## Calculated change in volume per atom and density of states near the Fermi level for point defects in crystals that contain silicon

Using VASP 6.6.1 and PBEsol, we determined the change in volume per atom and density of states near the Fermi level of 15 point defects in crystals that contain silicon. The table summarizes these results.

| crystal | crystal structure | defect | change in volume (%) | DOS within 0.4 eV of the Fermi level (states/eV per atom) |
|---|---|---|---|---|
| TiSi | Pnma | 25% Hf | 4.1 | 0.381 |
| HfTi3Si4 | Pm | 25% Al | 3.3 | 0.496 |
| TiTaSi4 | P2_1/m | 3.12% Bi | 2.5 | 0.434 |
| NiCuSi | half-Heusler | Au-doped, cell of 24 atoms | 2.2 | 0.474 |
| Ni3PdSi4 | Pm | 6.25% In | 2.2 | 0.284 |
| YFe2Si2 | I4/mmm | Pt-doped, cell of 25 atoms | 1.4 | 0.730 |
| Si3Ge3C2 | P3m1 | Al-doped, cell of 32 atoms | 1.2 | 0.216 |
| NiSi | Pnma | 6.25% As | 1.0 | 0.290 |
| ScVSi2S2 | P4mm | As-doped, cell of 24 atoms | 0.8 | 0.444 |
| Ti7TaSi8 | Pmmm | Mg-doped, cell of 32 atoms | 0.6 | 0.586 |
| HfTiSi2 | Cm | 6.25% Ge | 0.4 | 0.353 |
| BaMg4Si3 | P4/mmm | 8.33% Ge | 0.3 | 0.189 |
| MnCo2Si | Heusler | Zn-doped, cell of 32 atoms | 0.1 | 0.402 |
| HfNi2Si2 | I4/mmm | Ta-doped, cell of 45 atoms | −0.6 | 0.531 |
| Hf2MoSiC4 | P3m1 | Ta-doped, cell of 32 atoms | −0.9 | 0.533 |

The calculations placed TiSi with 25% Hf at the top of the range in change in volume per atom, with 4.1 %, and Ta-doped Hf2MoSiC4 at the bottom, with −0.9 %. The values gave no indication of a clear link between the density of states near the Fermi level and the change in volume per atom. Averaged over the 5 crystals that contain titanium, the change in volume per atom was 2.2 %. The remaining crystals averaged 0.8 %.